**A table of minimum optical phonon frequency and density for crystals of space group P4/nmm**

The table below lists the minimum optical phonon frequency and density of 8 crystals of space group P4/nmm, all calculated with SevenNet-0 in SevenNet.

| crystal | min. optical phonon at Γ (cm⁻¹) | density (g/cm³) |
|---|---|---|
| LaFeSi | 71.6 | 6.147 |
| MgPd2Sn2 | 15.2 | 7.391 |
| BaZnNF | 40.7 | 5.830 |
| LiPd2Sn2 | −48.9 | 6.896 |
| PdRuGe | 44.0 | 10.157 |
| LiLaSb2 | 37.8 | 6.060 |
| EuPdPtAs2 | −50.6 | 9.999 |
| ZrPdP2 | −52.9 | 6.579 |

The minimum optical phonon frequency is highest for LaFeSi, at 71.6 cm⁻¹, and lowest for ZrPdP2, at −52.9 cm⁻¹. Sorting the crystals by minimum optical phonon frequency leaves the density scattered, so within this table the two are not clearly related. A reader working through the table will find that a few phonon frequencies are negative. Each of these represents an imaginary frequency, and so the corresponding structure is not stable in this form.